### Crystals of space group P3m1 that contain nitrogen and their calculated volume per atom and density

The volume per atom and density of 17 crystals of space group P3m1 that contain nitrogen were calculated with PET-OMat-S, using UPET, and are collected in the table. Mean atomic masses were determined from the formulas and are not computed results.

```
crystal     volume per atom (Å³)  mean atomic mass (u)  density (g/cm³)
B4PN3                       7.19                    15            3.357
B3PN2                       7.73                    15            3.274
Al3PN2                     13.40                    23            2.890
Al8P3N5                    13.81                    24            2.846
YAlBN3                     11.50                    28            4.059
ZnSiN2                     10.78                    30            4.678
YAl2N3                     13.05                    31            3.922
Ti2NiCN2                   10.17                    32            5.290
Ga3PN2                     14.44                    45            5.139
TiNb3C2N2                  11.18                    47            7.027
YAlIn2N4                   15.29                    50            5.451
TiRu3CN3                   10.54                    51            7.980
NbCrMo4N6                   9.99                    51            8.484
ZrMoN2                     11.26                    54            7.931
In3PN2                     19.15                    67            5.829
YScIn4As5N                 27.79                    82            4.889
NbW3CN3                    10.65                    87           13.616
```

The density of NbW3CN3, 13.616 g/cm³, is the highest density in the set. At the other end lies Al8P3N5, with 2.846 g/cm³. In most cases, the density is higher where the mean atomic mass is higher. YScIn4As5N and TiNb3C2N2 run counter to this trend. The mean atomic mass is 82 u for YScIn4As5N and 47 u for TiNb3C2N2, whereas the density is 4.889 g/cm³ and 7.027 g/cm³, so that the density of YScIn4As5N is lower despite its higher mean atomic mass. YScIn4As5N has heavier atoms than TiNb3C2N2 and is nonetheless less dense. The explanation is its larger volume per atom, 27.79 Å³ against 11.18 Å³, since density is the mean atomic mass over the volume per atom. Al8P3N5 and B4PN3 do not follow the tendency either. The mean atomic mass of Al8P3N5 (24 u) is higher than that of B4PN3 (15 u), and the density of Al8P3N5 (2.846 g/cm³) is nevertheless lower than that of B4PN3 (3.357 g/cm³). Density equals the mean atomic mass divided by the volume per atom. For Al8P3N5 the heavier atoms are more than offset by the larger volume per atom, 13.81 Å³ against 7.19 Å³ for B4PN3, so Al8P3N5 is the less dense of the two. The mean density is 9.709 g/cm³ among the 3 crystals that contain niobium and 4.824 g/cm³ among the remainder.